**Calculated formation energy, volume per atom and density of crystals that contain vanadium**

The table lists the formation energy, volume per atom and density of 14 crystals that contain vanadium, calculated with rSCAN in VASP 6.6.1.

| crystal | structure | formation energy (eV/atom) | volume per atom (Å³) | density (g/cm³) |
|---|---|---|---|---|
| V2Si2O7 | Fd-3m | -2.8196 | 8.57 | 4.8 |
| VN | WC type | -1.3897 | 8.51 | 6.3 |
| VN | NiAs type | -1.2605 | 8.60 | 6.3 |
| VN | P4/nmm | -1.2033 | 8.64 | 6.2 |
| TaVB4 | Immm | -0.7216 | 8.53 | 8.9 |
| V2W3N5 | P-6m2 | -0.7216 | 9.51 | 12.6 |
| VC | rock salt | -0.5861 | 8.89 | 5.9 |
| VPtSi | half-Heusler | -0.5359 | 16.19 | 9.4 |
| ZrTi2VSi8 | Pmm2 | -0.4943 | 14.49 | 4.4 |
| VPt | CsCl type | -0.3779 | 15.10 | 13.5 |
| TiVSiGe | Pmm2 | -0.3261 | 14.51 | 5.7 |
| VRh | CsCl type | -0.2946 | 13.94 | 9.2 |
| TaVSiGe | Pmm2 | -0.1901 | 15.11 | 9.1 |
| VCu | CsCl type | 0.3024 | 12.62 | 7.5 |

Sorting by volume per atom shows a tendency: a larger volume per atom is usually paired with a higher formation energy. One exception is VPtSi against VCu: VPtSi has the larger volume per atom (16.19 Å³ against 12.62 Å³), yet its formation energy is lower (-0.5359 eV/atom against 0.3024 eV/atom). V2Si2O7 and VN (WC type) have nearly the same volume per atom (8.57 Å³ and 8.51 Å³) but clearly different formation energies (-2.8196 eV/atom and -1.3897 eV/atom).

Whether all listed crystals can be made is not established by these calculations. Some are known only on paper.